## Band gap and effective electron mass in crystals that contain gallium

Calculated with PBEsol in CP2K 2026.2: band gap and effective electron mass of 11 crystals that contain gallium.

```
crystal	band gap (eV)	electron mass (mₑ)
Ga3AsP2O12 (C2)	3.6	0.586
ScAl2GaO6 (P-3m1)	3.3	0.432
Ga3As2PO12 (C2)	3.3	0.489
YMgGaO4 (I4mm)	3.0	0.332
NaGaS2 (I-42d)	2.4	0.265
YGa4BN6 (P3m1)	1.5	0.214
Al5GaAs6 (Pmm2)	1.4	0.104
YAlGa2N4 (P-42m)	1.4	0.203
Al10GaInAs12 (Amm2)	1.3	0.151
Y2GaInN4 (R3m)	1.0	0.305
GaInP2 (P3m1)	0.6	0.066
```

- Ga3AsP2O12 has the largest band gap in the table, 3.6 eV. GaInP2 has the smallest, 0.6 eV.
- The table shows a tendency: a larger band gap goes mostly with a larger effective electron mass.
- Al5GaAs6 and Y2GaInN4 go against this. Al5GaAs6 has the larger band gap (1.4 eV against 1.0 eV), yet its effective electron mass is smaller: 0.104 mₑ against 0.305 mₑ.